# Table of lattice parameter a and minimum direct gap for crystals of space group P-4m2 that contain phosphorus

For 14 crystals of space group P-4m2 that contain phosphorus, the table gives the lattice parameter a and minimum direct gap calculated with r2SCAN in VASP 6.6.1.

| crystal | a (Å) | minimum direct gap (eV) |
|---|---|---|
| In6SbAs2P3 | 4.3012 | 0.2 |
| Al3BP2N2 | 3.3198 | 0.8 |
| Al5GaP6 | 3.8682 | 1.9 |
| Ga4Sb3P | 4.2233 | 0.4 |
| AlGa3P4 | 3.8604 | 1.9 |
| CdSiP2 | 3.7786 | 0.8 |
| ZnGeP2 | 3.8047 | 0.6 |
| MgGeP2 | 3.8457 | 0.6 |
| ZnSnP2 | 4.0020 | 0.9 |
| InB3P4 | 3.3732 | 0.2 |
| Al4SbP2N | 3.8211 | 0.5 |
| Ga4AsP3 | 3.8933 | 1.8 |
| Al4Sb3P | 4.2449 | 1.1 |
| In4AsP3 | 4.2128 | 0.8 |

Minimum direct gap shows no clear dependence on lattice parameter a here. For Ga4Sb3P, lattice parameter a is 4.2233 Å and minimum direct gap is 0.4 eV. For Al4Sb3P, lattice parameter a is nearly the same at 4.2449 Å, while minimum direct gap is clearly different at 1.1 eV.